Crystals of space group Cmcm, mean nearest-neighbour distances

Table of mean nearest-neighbour distances for 7 crystals of space group Cmcm. The calculations were done in the unnamed plane-wave code with r2SCAN. Mean atomic mass is worked out from the formula, not computed in the runs.

| crystal | mean atomic mass (u) | mean nearest-neighbour distance (Å) |
|---|---|---|
| CaCu2Sn2 | 80.92 | 2.73 |
| MgZn3Ag2 | 72.70 | 2.63 |
| VSi2 | 35.70 | 2.45 |
| Zr3N2O3 | 43.71 | 2.11 |
| Hf3N2O3 | 76.44 | 2.09 |
| Ti3N2O3 | 27.45 | 1.96 |
| LiVFeO4 | 25.39 | 1.79 |

Mean atomic mass and mean nearest-neighbour distance tend to go up together here: where the mean atomic mass is higher, the mean nearest-neighbour distance is mostly larger as well. Hf3N2O3 and VSi2 don't fit this. The mean atomic mass of Hf3N2O3 is higher (76.44 u vs. 35.70 u), but its mean nearest-neighbour distance of 2.09 Å is smaller than the 2.45 Å of VSi2. CaCu2Sn2 comes out with the largest mean nearest-neighbour distance, 2.73 Å. The smallest mean nearest-neighbour distance belongs to LiVFeO4, at 1.79 Å.